The table that follows gives calculated values of net spin moment per atom, degree of spin polarisation near the Fermi level and formation energy for 7 crystals that contain silicon. All calculations were run in the unnamed plane-wave code with PBEsol.

| crystal | structure | net moment per atom (μB) | degree of spin polarisation (%) | formation energy (eV/atom) |
|---|---|---|---|---|
| GdPt2Si2 | I4/mmm | 1.412 | 13.7 | -1.082 |
| ErPt2Si2 | I4/mmm | 0.499 | 57.4 | -1.048 |
| CoPdSi | Amm2 | 0.189 | 32.2 | -0.480 |
| Fe2SiGe | P2_1 | 0.449 | 34.0 | -0.388 |
| Fe3NiSi2 | Amm2 | 0.804 | 28.9 | -0.354 |
| Ni4Pd3Si | Pm | 0.130 | 32.9 | -0.189 |
| TiSi2SnC2 | Imm2 | 0.175 | 6.3 | 0.210 |

Crystals with a higher formation energy tend to have a smaller net spin moment per atom. The tendency is not without exceptions. Thus Fe3NiSi2 has a higher formation energy than CoPdSi (-0.354 eV/atom against -0.480 eV/atom), yet its net spin moment per atom is larger: 0.804 μB compared with 0.189 μB. At the upper end of the formation energy values stands TiSi2SnC2 with 0.210 eV/atom. The lower end is held by GdPt2Si2, with -1.082 eV/atom.